**Mean nearest-neighbour distance and surface energy of films with (10-11) faces**

This table gathers 12 films with (10-11) faces and gives the mean nearest-neighbour distance and surface energy of each, as MEAM predicts them in LAMMPS.

| crystal | crystal structure | film | mean nearest-neighbour distance (Å) | surface energy (J/m²) |
|---|---|---|---|---|
| AlCo(10-11) | R-3m | 7.0 Å | 2.38 | 1.348 |
| Cu(10-11) | hcp | 3.9 Å | 2.45 | 1.262 |
| Ni4Pd(10-11) | R-3m | 8.8 Å | 2.47 | 1.734 |
| Ni2Cu3(10-11) | R-3m | 6.4 Å | 2.47 | 1.580 |
| Cu4Pt(10-11) | R-3m | 9.1 Å | 2.51 | 1.435 |
| NiPd(10-11) | R-3m | 9.3 Å | 2.53 | 1.493 |
| CuPt(10-11) | R-3m | 9.2 Å | 2.57 | 1.685 |
| Rh(10-11) | hcp | 12.3 Å | 2.68 | 2.747 |
| MgAl4(10-11) | R-3m | 10.1 Å | 2.82 | 0.792 |
| Ti(10-11) | hcp | 6.6 Å | 2.82 | 2.351 |
| Al(10-11) | hcp | 10.9 Å | 2.82 | 0.719 |
| Zr(10-11) | hcp | 14.8 Å | 3.12 | 2.406 |

The mean nearest-neighbour distances scatter without a clear trend when we order the crystals by surface energy.